**Crystals of space group P4/mmm and their calculated elastic constant C33, elastic constant C12 and maximum zone-centre phonon frequency without LO shift**

The elastic constant C33, elastic constant C12 and maximum zone-centre phonon frequency without LO shift given here for 9 crystals of space group P4/mmm were obtained by calculation, with PET-OMat-S as the method and UPET as the code. While the other values are calculated, the mean atomic mass is simply obtained from the chemical formula.

```
crystal	mean atomic mass (u)	C33 (GPa)	C12 (GPa)	max. phonon at Γ, no LO shift (cm⁻¹)
K2RuMoO6	37	326.61	97.7	681.5
ZrTi2NbN4	42	530.93	222.1	590.2
Fe6RuGe	64	172.82	23.4	285.0
TaNbCN	75	631.60	300.7	555.7
Cs2GePbCl6	76	50.04	9.8	229.8
TaNbCo6	78	307.48	164.8	246.5
Ga2CuPt	100	198.99	118.3	221.9
Y2InPdSn4	109	89.14	65.9	185.3
TiTa2Mo3	116	287.74	150.7	255.4
```

Of the crystals in the table, K2RuMoO6 has the highest maximum zone-centre phonon frequency without LO shift, at 681.5 cm⁻¹, and Y2InPdSn4 the lowest maximum zone-centre phonon frequency without LO shift, at 185.3 cm⁻¹. Across the table, crystals with a higher mean atomic mass mostly have a lower maximum zone-centre phonon frequency without LO shift, although the link is not strict. A counterexample appears with TiTa2Mo3 and Cs2GePbCl6: with 116 u against 76 u, TiTa2Mo3 has the higher mean atomic mass, and still its maximum zone-centre phonon frequency without LO shift is higher, at 255.4 cm⁻¹ compared with 229.8 cm⁻¹. Although the mean atomic mass of TaNbCN (75 u) is close to that of Cs2GePbCl6 (76 u), their maximum zone-centre phonon frequency without LO shift differs clearly, at 555.7 cm⁻¹ against 229.8 cm⁻¹.